I ran PBEsol calculations in Quantum ESPRESSO for 14 fluorine-doped crystals and collected their maximum gap near the Fermi level and change in volume per atom in the table below.

| crystal | crystal structure | defect | max. gap near the Fermi level (eV) | change in volume (%) |
|---|---|---|---|---|
| SiO2 | C2 | F-doped, cell of 36 atoms | 2.63 | −1.62 |
| InCu7O4 | P2/m | F-doped, cell of 24 atoms | 0.30 | −0.16 |
| BaSrTi2O6 | R3m | F-doped, cell of 30 atoms | 1.96 | 0.23 |
| Al4Bi2O9 | Pbam | F-doped, cell of 30 atoms | 2.20 | 0.31 |
| WO3 | ReO3 type | F-doped, cell of 32 atoms | 0.53 | 0.33 |
| HfTi3O8 | C222 | F-doped, cell of 36 atoms | 2.58 | 0.57 |
| BaZrO3 | I4/mcm | F-doped, cell of 30 atoms | 3.21 | 0.68 |
| LiNbO2 | P6_3/mmc | F-doped, cell of 32 atoms | 0.47 | 0.97 |
| HfO2 | P2_1/c | F-doped, cell of 24 atoms | 4.05 | 1.10 |
| NaCrO2 | R-3m | F-doped, cell of 28 atoms | 0.85 | 1.87 |
| Mg2ZnO3 | P-3m1 | F-doped, +3% biaxial strain in the (0001) plane, cell of 24 atoms | 2.33 | 2.10 |
| TiO2 | C2 | F-doped, cell of 24 atoms | 3.57 | 2.34 |
| Ag4SO | P-43m | F-doped, cell of 24 atoms | 0.23 | 2.70 |
| ZnCdSiO4 | I2_12_12_1 | F-doped, cell of 28 atoms | 1.87 | 3.53 |

In this set, knowing the maximum gap near the Fermi level of a crystal tells me little about its change in volume per atom. I get the largest change in volume per atom for F-doped ZnCdSiO4, at 3.53 %, and the smallest change in volume per atom for F-doped SiO2, at −1.62 %.